# Computed mean nearest-neighbour distance and density of states near the Fermi level of films with (0001) faces

Here are 17 films with (0001) faces. For each one we give the mean nearest-neighbour distance and density of states near the Fermi level, calculated with LDA in VASP 6.6.1.

| crystal | crystal structure | film | mean nearest-neighbour distance (Å) | DOS within 0.2 eV of the Fermi level (states/eV per atom) |
|---|---|---|---|---|
| Pb(0001) | hcp | 8.8 Å | 3.41 | 0.911 |
| La3Sc(0001) | P6_3/mmc | 5.7 Å | 3.25 | 1.722 |
| Mg3Sn(0001) | P6_3/mmc | 5.1 Å | 3.08 | 0.540 |
| LiHg3(0001) | P6_3/mmc | 4.7 Å | 3.02 | 0.418 |
| Ge(0001) | hcp | 10.0 Å | 2.84 | 0.479 |
| Hf(0001) | P6/mmm | 16.2 Å | 2.84 | 0.768 |
| Ag(0001) | P6_3/mmc | 11.7 Å | 2.82 | 0.283 |
| Ti3Pb(0001) | P6_3/mmc | 7.0 Å | 2.82 | 2.010 |
| Ti(0001) | hcp | 6.9 Å | 2.73 | 1.969 |
| In3Ni2(0001) | P-3m1 | 10.5 Å | 2.59 | 0.454 |
| In2Ni2Ge(0001) | – | 10 Å, Ge at the surface | 2.50 | 0.431 |
| GaIn2Ni2(0001) | – | 10 Å, Ga at the surface | 2.49 | 0.434 |
| AlIn2Ni2(0001) | – | 10 Å, Al at the surface | 2.49 | 0.357 |
| AlCoW(0001) | P3_112 | 10.7 Å | 2.48 | 0.645 |
| Ni(0001) | hcp | 12.1 Å | 2.41 | 1.977 |
| Fe3Ge(0001) | P6_3/mmc | 4.0 Å | 2.39 | 1.119 |
| Ti3AgS3(0001) | P6_3/mmc | 6.7 Å | 2.34 | 1.094 |

Of all crystals here, Ti3Pb(0001) has the highest density of states near the Fermi level: 2.010 states/eV per atom. Ag(0001) has the lowest density of states near the Fermi level: 0.283 states/eV per atom. In this table, the mean nearest-neighbour distance and the density of states near the Fermi level show no clear relation. Among the crystals that contain titanium, 3 in all, the mean density of states near the Fermi level is 1.691 states/eV per atom. Among the others it is 0.753 states/eV per atom.